## A comparison of electron affinity, surface energy and mean nearest-neighbour distance for films with (11-20) faces

In the following table I have gathered the electron affinity, surface energy and mean nearest-neighbour distance of 11 films with (11-20) faces, which were obtained from PBE calculations carried out in GPAW 26.7.0.

```
crystal            crystal structure    film  electron affinity (eV)  surface energy (J/m²)  mean nearest-neighbour distance (Å)
NaLiAl2S4(11-20)                P3m1   7.7 Å                    3.41                  0.072                               2.2987
Hg2SeS(11-20)                   P3m1   6.5 Å                    4.53                  0.137                               2.5574
CsRbI2(11-20)                   R-3m  10.8 Å                    1.79                  0.141                               3.6774
MgCd2Te3(11-20)                 P3m1   4.6 Å                    3.36                  0.198                               2.7610
ZnTe(11-20)                 wurtzite   8.7 Å                    3.37                  0.203                               2.6140
LiInTe2(11-20)                  P3m1   6.9 Å                    4.25                  0.210                               2.7236
AlIn2SbAs2(11-20)               P3m1   6.6 Å                    4.49                  0.429                               2.6037
GaAlP2(11-20)                   P3m1   3.8 Å                    3.78                  0.615                               2.3187
InCuO2(11-20)                    R3m   7.0 Å                    4.56                  0.628                               1.9815
NaGeN(11-20)                  P6_3mc   7.8 Å                    2.24                  0.696                               2.0855
YAlN2(11-20)                     R3m   5.1 Å                    2.59                  1.031                               1.9577
```

Of all the crystals in the table, InCuO2(11-20) has the largest electron affinity at 4.56 eV, while CsRbI2(11-20) has the smallest electron affinity at 1.79 eV. There is no clear link between the mean nearest-neighbour distance and the electron affinity in the data collected here.